# Films with (001) faces: band gap, ionisation energy and electron affinity

Below are the band gap, ionisation energy and electron affinity of 11 films with (001) faces. All values were calculated with r2SCAN using the unnamed code.

| crystal | crystal structure | film | band gap (eV) | ionisation energy (eV) | electron affinity (eV) |
|---|---|---|---|---|---|
| RbCl(001) | rock salt | 10.0 Å | 5.5 | 6.311 | 0.8 |
| Li2O(001) | Pnma | 11.7 Å | 3.1 | 3.970 | 0.9 |
| Li2HIO(001) | Pnma | 9.7 Å | 4.4 | 6.021 | 1.6 |
| MgH2(001) | rutile | 18.0 Å | 4.1 | 5.690 | 1.6 |
| Sr10N5Cl2F3(001) | – | 13 Å, Cl at the surface | 1.5 | 3.279 | 1.8 |
| ThGeO4(001) | I4_1/a | 11.5 Å | 4.5 | 7.030 | 2.5 |
| PbS(001) | rock salt | 9.0 Å | 1.3 | 4.608 | 3.3 |
| TaGaO4(001) | P2/c | 5.0 Å | 3.4 | 7.313 | 3.9 |
| Si(001) | Ia-3 | 13.3 Å, H-capped | 0.3 | 4.381 | 4.1 |
| TiO2(001) | I4_1/amd | 9.7 Å | 1.8 | 6.460 | 4.6 |
| GeO2(001) | rutile | 8.7 Å | 1.4 | 7.336 | 6.0 |

The electron affinity is largest for GeO2(001) and smallest for RbCl(001), with values of 6.0 eV and 0.8 eV. Where the electron affinity is larger, the band gap is usually smaller. The trend does not hold for ThGeO4(001) compared with Li2O(001). With 2.5 eV against 0.9 eV, ThGeO4(001) has the larger electron affinity, but its band gap of 4.5 eV is larger than that of Li2O(001), which is 3.1 eV. A further exception is TaGaO4(001) compared with Sr10N5Cl2F3(001). Although the electron affinity of TaGaO4(001) is larger (3.9 eV versus 1.8 eV), its band gap is larger (3.4 eV versus 1.5 eV).